Survey of crystals of space group R3m that contain phosphorus: Debye temperature, elastic constant C33 and elastic constant C13

The table lists the Debye temperature, elastic constant C33 and elastic constant C13 of 9 crystals of space group R3m that contain phosphorus, all calculated with r2SCAN in VASP 6.6.1.

```
crystal  elastic Debye temperature (K)  C33 (GPa)  C13 (GPa)
AlBP2                              719        293       50.5
GaBP2                              624        292       49.9
InBP2                              436        256       49.9
InBAsP                             392        224       44.6
GaInP2                             362        158       39.1
AlCdPS                             351        149       46.8
GaInSbP                            284        125       29.0
AlInSbP                            299        121       31.6
InCdPS                             266        114       40.7
```

There is a tendency for the Debye temperature to be higher in crystals whose elastic constant C33 is higher. Compare GaInSbP with AlInSbP: a higher elastic constant C33 for GaInSbP (125 GPa against 121 GPa) comes with a lower Debye temperature (284 K against 299 K).

The 4 crystals that contain boron have a mean Debye temperature of 543 K, the others one of 312 K. Changing one element down its group gives the series AlBP2 719 K, GaBP2 624 K, InBP2 436 K, in which the Debye temperature falls at each step. The highest Debye temperature belongs to AlBP2 (719 K), the lowest Debye temperature to InCdPS (266 K).